## Effective hole mass and minimum optical phonon frequency, calculated for crystals of four elements

For each of 17 crystals of four elements, the table gives the effective hole mass and minimum optical phonon frequency as calculated with PBE in Quantum ESPRESSO 7.5.

```
crystal,structure,hole mass (mₑ),min. optical phonon at Γ (cm⁻¹)
Ca2SbPO6,Fm-3m,0.81,-208.5
NaLiSO4,P6_3,3.22,-86.0
BaIn2SbP,P6_3mc,0.25,27.3
ZnCd2TeSe2,P3m1,0.15,31.4
Sc2BeP2S,P-6m2,0.40,37.6
BeCd2SeS2,P3m1,0.35,38.1
LaBeSbO,P4/nmm,0.28,38.7
Zn2CdTeS2,Imm2,0.52,45.0
MgZn2TeS2,Imm2,0.59,57.0
YScInN3,P-3m1,0.43,69.7
Al2InAs2P,Imm2,0.20,75.8
Al2GaInN4,P3m1,0.65,83.7
YAlIn2N4,Cm,1.46,88.6
YAlInN3,P3m1,0.68,100.6
Al2GaB2N5,R3m,0.66,111.7
Al2In3BN6,P31m,0.36,136.9
CaBe2CS,P3m1,0.50,175.5
```

CaBe2CS has the highest minimum optical phonon frequency (175.5 cm⁻¹), while Ca2SbPO6 has the lowest minimum optical phonon frequency (-208.5 cm⁻¹). Sorting by minimum optical phonon frequency does not bring the effective hole mass into any clear order. The 3 crystals that contain oxygen have a mean minimum optical phonon frequency of -85.3 cm⁻¹, against 77.1 cm⁻¹ for the others.

The table gives phonon frequencies. Imaginary frequencies appear as negative values and show that the structure is not stable in this form.